Calculations with PBEsol in GPAW gave mean nearest-neighbour distance and band gap for 10 single layers that contain bromine, as tabulated below.

| crystal | mean nearest-neighbour distance (Å) | band gap (eV) |
|---|---|---|
| VAsBr | 2.495 | 0.000 |
| Y2C2IBr | 2.201 | 0.000 |
| Fe3NiI4Br4 | 2.620 | 0.000 |
| WBrN | 2.232 | 0.000 |
| NbAsBr | 2.591 | 0.000 |
| TaAsBr | 2.595 | 0.000 |
| ScSb2Se4Br | 2.629 | 0.928 |
| ZnGeBr6 | 2.504 | 1.526 |
| SnBr2 | 2.978 | 2.064 |
| ZnCdBr4 | 2.640 | 3.396 |

Values of mean nearest-neighbour distance range from 2.201 Å for Y2C2IBr to 2.978 Å for SnBr2. In most pairs of crystals, the one with the larger band gap also has the larger mean nearest-neighbour distance. ZnGeBr6 and Fe3NiI4Br4 run against this tendency. ZnGeBr6 has the larger band gap, 1.526 eV against 0.000 eV, yet its mean nearest-neighbour distance is smaller: 2.504 Å against 2.620 Å.